# Calculated outward shift of the neighbours and maximum shift of a host atom of titanium vacancies

Below are 13 titanium vacancies with their outward shift of the neighbours and maximum shift of a host atom, all calculated with PET-OMat-S+D3(BJ) using UPET.

| crystal | crystal structure | defect | mean outward shift of neighbours (Å) | max. shift of a host atom (Å) |
|---|---|---|---|---|
| TiO2 | Fd-3m | Ti vacancy, cell of 23 atoms | -0.03 | 0.03 |
| ZrTiS4 | P3m1 | Ti vacancy, cell of 23 atoms | -0.01 | 0.09 |
| TiS2 | Fd-3m | Ti vacancy, cell of 23 atoms | 0.00 | 0.12 |
| TiSiC2 | R3m | Ti vacancy, cell of 27 atoms | 0.07 | 0.33 |
| Ti2BrN2Cl | R3m | Ti vacancy (site 2 of 2), cell of 23 atoms | 0.10 | 0.12 |
| Ba2ZrTiO6 | Fm-3m | Ti vacancy, cell of 39 atoms | 0.11 | 0.11 |
| ZrTi2Pb3O9 | P4mm | Ti vacancy (site 1 of 2), cell of 29 atoms | 0.13 | 0.32 |
| TiSiO4 | F-43m | Ti vacancy, cell of 23 atoms | 0.13 | 0.76 |
| BaSrTi2O6 | P4mm | Ti vacancy (6-fold site), cell of 29 atoms | 0.13 | 0.30 |
| HfTi3O8 | P2 | Ti vacancy (site 1 of 3), cell of 23 atoms | 0.17 | 0.37 |
| BaTiO3 | R3m | Ti vacancy, −1.6% biaxial strain in the (0001) plane, cell of 34 atoms | 0.25 | 0.27 |
| Zr2HfTiO8 | I-4 | Ti vacancy, cell of 47 atoms | 0.26 | 0.27 |
| TiSn3Se4S4 | P3m1 | Ti vacancy, cell of 47 atoms | 0.27 | 1.13 |

As a tendency, the outward shift of the neighbours is larger where the maximum shift of a host atom is larger. The tendency does not hold for the Ti vacancy in TiSiO4 against the Ti vacancy in Zr2HfTiO8. With a maximum shift of a host atom of 0.76 Å against 0.27 Å, the Ti vacancy in TiSiO4 still has an outward shift of the neighbours of 0.13 Å, which is smaller than the 0.26 Å of the Ti vacancy in Zr2HfTiO8. The outward shift of the neighbours ranges from -0.03 Å for the Ti vacancy in TiO2 to 0.27 Å for the Ti vacancy in TiSn3Se4S4.